# Distance to the site's neighbours, change in volume per atom and density of states near the Fermi level for a set of point defects in crystals that contain thorium

The table below lists the distance to the site's neighbours, change in volume per atom and density of states near the Fermi level of 9 point defects in crystals that contain thorium, which we calculate with r2SCAN in the unnamed plane-wave code.

| crystal | crystal structure | defect | mean distance to neighbours (Å) | change in volume (%) | DOS within 0.4 eV of the Fermi level (states/eV per atom) |
|---|---|---|---|---|---|
| ThNi2Ge2 | I4/mmm | 10% Sb, +0.75% biaxial strain in the (001) plane | 2.61 | 1.363 | 0.55 |
| ThRh2Si2 | I4/mmm | Bi-doped, cell of 25 atoms | 2.70 | 3.638 | 0.54 |
| Th2Zn | I4/mcm | 25% Cd | 2.78 | 2.655 | 1.04 |
| ThGaRh | P-62m | 11.1% Zr | 3.05 | −1.732 | 0.62 |
| ThPd | Pnma | Au-doped, cell of 32 atoms | 3.09 | 0.480 | 0.83 |
| Th2Ga | I4/mcm | Si-doped, cell of 24 atoms | 3.12 | −0.197 | 0.97 |
| ThIr2 | cubic Laves | La-doped, cell of 24 atoms | 3.22 | 0.160 | 0.78 |
| ThAu | Cmcm | Ba-doped, cell of 24 atoms | 3.33 | 2.309 | 1.00 |
| Th3Na | Cu3Au type | K-doped, cell of 32 atoms | 3.62 | 1.052 | 1.37 |

The density of states near the Fermi level ranges from 0.54 states/eV per atom for Bi-doped ThRh2Si2 to 1.37 states/eV per atom for K-doped Th3Na. The distance to the site's neighbours and the density of states near the Fermi level largely go together: a larger distance to the site's neighbours usually comes with a higher density of states near the Fermi level. An exception is La-doped ThIr2: its distance to the site's neighbours of 3.22 Å is larger than that of Th2Zn with 25% Cd (2.78 Å), while its density of states near the Fermi level of 0.78 states/eV per atom is lower than that of Th2Zn with 25% Cd (1.04 states/eV per atom).